**Maximum shift of a host atom, defect formation energy and outward shift of the neighbours across a set of point defects in crystals that contain potassium**

Using VASP 6.6.1 with r2SCAN, the maximum shift of a host atom, defect formation energy and outward shift of the neighbours were calculated for 6 point defects in crystals that contain potassium, and the results are gathered in the table.

```
crystal   crystal structure                                      defect  max. shift of a host atom (Å)  defect formation energy (eV)  mean outward shift of neighbours (Å)
K2Se3                Cmc2_1  Se vacancy (7-fold site), cell of 29 atoms                            0.4                         -0.74                                -0.307
KMnBi                P4/nmm                Mn vacancy, cell of 23 atoms                            0.1                          1.44                                -0.063
KTaO3      cubic perovskite                 O vacancy, cell of 34 atoms                            0.1                          6.45                                 0.127
KHgAs              P6_3/mmc                 K vacancy, cell of 23 atoms                            0.1                          2.48                                -0.021
K2PtC2                P-3m1                Pt vacancy, cell of 29 atoms                            0.1                          2.12                                -0.001
KSrNbPO6              F-43m          Sr-on-K antisite, cell of 40 atoms                            0.0                         -1.42                                -0.035
```

Broadly, crystals with a larger outward shift of the neighbours also tend to have a higher defect formation energy. The Pt vacancy in K2PtC2 does not fit this tendency: its outward shift of the neighbours is larger than that of the K vacancy in KHgAs (-0.001 Å against -0.021 Å), yet its defect formation energy is lower (2.12 eV against 2.48 eV). Among these crystals, the O vacancy in KTaO3 has the highest defect formation energy at 6.45 eV, while the Sr-on-K antisite in KSrNbPO6 has the lowest at -1.42 eV.